# Elastic constant C12 and elastic constant C44 of crystals that contain nitrogen

The table lists the elastic constant C12 and elastic constant C44 of 6 crystals that contain nitrogen, as calculated with PBE+D4 in CP2K. Values of the mean atomic mass derive from the formula rather than from the calculations.

```
crystal    structure  C12 (GPa)  mean atomic mass (u)  C44 (GPa)
Al3BN4         P-43m     161.26                  18.5        209
ZnSiN2           R3m     114.85                  30.4         75
InBPN           P3m1      67.00                  42.7         48
GaInN2          P3m1     101.33                  53.1         58
InN      zinc blende     109.90                  64.4         78
LaN        rock salt      78.50                  76.5         75
```

An elastic constant C12 of 161.26 GPa is calculated for Al3BN4, the highest value in the table. The lowest, 67.00 GPa, belongs to InBPN. The elastic constant C44 mostly increases along with the elastic constant C12. This does not hold for ZnSiN2 and InN. The elastic constant C12 of ZnSiN2 is higher, 114.85 GPa against 109.90 GPa, while its elastic constant C44 is lower, 75 GPa against 78 GPa.